# Films with (001) faces that contain iodine: band gap and surface energy

For 9 films with (001) faces that contain iodine, the band gap and surface energy below were calculated with PBEsol in GPAW.

| crystal | crystal structure | film | band gap (eV) | surface energy (J/m²) |
|---|---|---|---|---|
| LiI(001) | rock salt | 14.8 Å | 4.2 | 0.1 |
| BaI2(001) | Pnma | 5.3 Å | 4.1 | 0.1 |
| CsI(001) | rock salt | 7.6 Å | 4.0 | 0.1 |
| KI(001) | rock salt | 14.0 Å | 4.0 | 0.1 |
| CsI3(001) | Pnma | 10.1 Å | 1.9 | 0.1 |
| InI(001) | Cmcm | 7.0 Å | 1.7 | 0.2 |
| PtI2(001) | P2_1/c | 13.4 Å | 0.6 | 0.5 |
| Cd2P3I(001) | C2/c | 14.7 Å | 0.0 | 0.7 |
| SbTe2I(001) | Pmma | 5.7 Å | 0.0 | 0.3 |

As a tendency, the band gap is smaller where the surface energy is higher. PtI2(001) and SbTe2I(001) go against it. Although the surface energy of PtI2(001) (0.5 J/m²) is higher than that of SbTe2I(001) (0.3 J/m²), its band gap (0.6 eV) is larger than the 0.0 eV of SbTe2I(001).